The table that follows gathers 6 crystals of space group Pmn2_1 together with their band gaps. The values are not measured but calculated, with WC as implemented in PySCF. I did not relax the structures with the method used for the properties but beforehand, with PBEsol. The mean atomic mass is derived from the formula of each crystal and not from the calculations.

```
crystal,mean atomic mass (u),band gap (eV)
Al2AsP,40.0,1.288
GaInS2,62.2,1.241
GaInSe2,85.6,0.558
In2TeS,97.3,0.484
GaInTe2,109.9,0.000
AlCuRu2,73.2,0.000
```

Going down the group in the series GaInS2 1.241 eV, GaInSe2 0.558 eV, GaInTe2 0.000 eV, I find that the band gap decreases at every step. I find that mean atomic mass and band gap tend to move in opposite directions: where the mean atomic mass is higher, the band gap is usually smaller. I note an exception in In2TeS and AlCuRu2. Although In2TeS has a higher mean atomic mass (97.3 u) than AlCuRu2 (73.2 u), its band gap of 0.484 eV is larger than the 0.000 eV found for AlCuRu2. The band gaps reported here come from WC, which usually underestimates them compared with measurement.